On the effective hole mass and minimum direct gap of sheets that contain iodine

The table below lists the effective hole mass and minimum direct gap of 7 sheets that contain iodine, which I calculated with PBE+D3(BJ) in GPAW.

| crystal | form | hole mass (mₑ) | minimum direct gap (eV) |
|---|---|---|---|
| MgI2 | 2 layers | 0.668 | 4.0 |
| CdI2 | single layer | 0.725 | 2.7 |
| SI2O6 | single layer | 0.814 | 2.3 |
| Ga2Te2ICl | single layer | 0.384 | 1.8 |
| AuI | 2 layers | 0.392 | 1.8 |
| HgI2 | 3 layers | 0.562 | 1.4 |
| Zn2PI | 3 layers | 0.180 | 1.0 |

- The effective hole mass ranges from 0.180 mₑ for Zn2PI up to 0.814 mₑ for SI2O6.
- Where the minimum direct gap is larger, the effective hole mass is mostly larger as well.
- Not every pair fits. For MgI2 and SI2O6 the minimum direct gap is 4.0 eV and 2.3 eV, the effective hole mass 0.668 mₑ and 0.814 mₑ, so MgI2 has the smaller effective hole mass in spite of its larger minimum direct gap.